This table holds electron affinity, ionisation energy and minimum direct gap for 8 films that contain magnesium. The values come from PBE+D3 calculations run in VASP. The geometries were taken from an earlier relaxation with PBE.

| crystal | crystal structure | film | electron affinity (eV) | ionisation energy (eV) | minimum direct gap (eV) |
|---|---|---|---|---|---|
| MgGeN2(11-20) | P3m1 | 8.1 Å | 4.22 | 4.9 | 0.711 |
| CaMgS2(10-10) | R-3m | 4.5 Å | 2.81 | 5.1 | 2.259 |
| MgSiO3(0001) | R-3 | 9.2 Å | 1.10 | 5.1 | 4.148 |
| MgCdTe2(11-20) | R3m | 7.0 Å | 3.64 | 5.5 | 1.845 |
| MgZnO2(11-20) | R3m | 9.8 Å | 3.68 | 5.5 | 1.943 |
| Mg2ZnCdO4(010) | Amm2 | 16.0 Å | 4.63 | 5.6 | 1.103 |
| MgCdSe2(11-20) | P3m1 | 6.5 Å | 3.80 | 6.0 | 2.176 |
| Mg2SnO4(100) | Pbam | 13.0 Å | 4.83 | 6.5 | 1.766 |

Of all entries, MgSiO3(0001) has the largest minimum direct gap (4.148 eV) and MgGeN2(11-20) the smallest minimum direct gap (0.711 eV). Crystals with a larger electron affinity mostly have a smaller minimum direct gap. Compare MgCdSe2(11-20) with MgCdTe2(11-20). With 3.80 eV, MgCdSe2(11-20) has a larger electron affinity than MgCdTe2(11-20) (3.64 eV), and still its minimum direct gap of 2.176 eV is larger than that of MgCdTe2(11-20), which is 1.845 eV.